Calculated outward shift of the neighbours and maximum shift of a host atom of point defects in crystals that contain selenium

All entries in the table come from MACE-MPA-0+D3(BJ) calculations in MACE and give the outward shift of the neighbours and maximum shift of a host atom of 11 point defects in crystals that contain selenium.

| crystal | crystal structure | defect | mean outward shift of neighbours (Å) | max. shift of a host atom (Å) |
|---|---|---|---|---|
| Bi2Sb2Te3Se3 | C2/m | Te-on-Bi antisite, cell of 30 atoms | 0.0 | 0.14 |
| Cd3Se2S | Cm | Cd vacancy (site 4 of 6), cell of 35 atoms | −0.3 | 0.31 |
| Hf3Se2S4 | P-3m1 | S vacancy (site 2 of 2), cell of 35 atoms | 0.1 | 0.12 |
| In6Se5S | Cm | Se vacancy (site 3 of 5), cell of 35 atoms | −0.4 | 0.43 |
| Al2TeSe | – | Te vacancy, sheet, cell of 35 atoms | −0.5 | 0.55 |
| GaInSe2 | P3m1 | Se vacancy (site 1 of 6), cell of 35 atoms | 0.2 | 0.20 |
| BeSe | wurtzite | Se vacancy, −3% biaxial strain in the (0001) plane, cell of 35 atoms | 0.4 | 0.52 |
| W2SeS3 | P3m1 | W vacancy (next to 6 S), +1% biaxial strain in the (0001) plane, cell of 23 atoms | −0.1 | 0.10 |
| Al3Ga5Se6S2 | P3m1 | Al vacancy (site 1 of 3), cell of 47 atoms | 0.1 | 1.30 |
| Mo4TeSe7 | P3m1 | Se vacancy (site 5 of 7), cell of 35 atoms | 0.1 | 0.09 |
| Sb2TeSe2 | R3m | Sb-on-Se antisite (6-fold site), +3% biaxial strain in the (0001) plane, cell of 35 atoms | 0.0 | 0.10 |

No clear trend connects maximum shift of a host atom with outward shift of the neighbours in this set. The Al vacancy in Al3Ga5Se6S2 has the largest maximum shift of a host atom (1.30 Å) and the Se vacancy in Mo4TeSe7 the smallest maximum shift of a host atom (0.09 Å).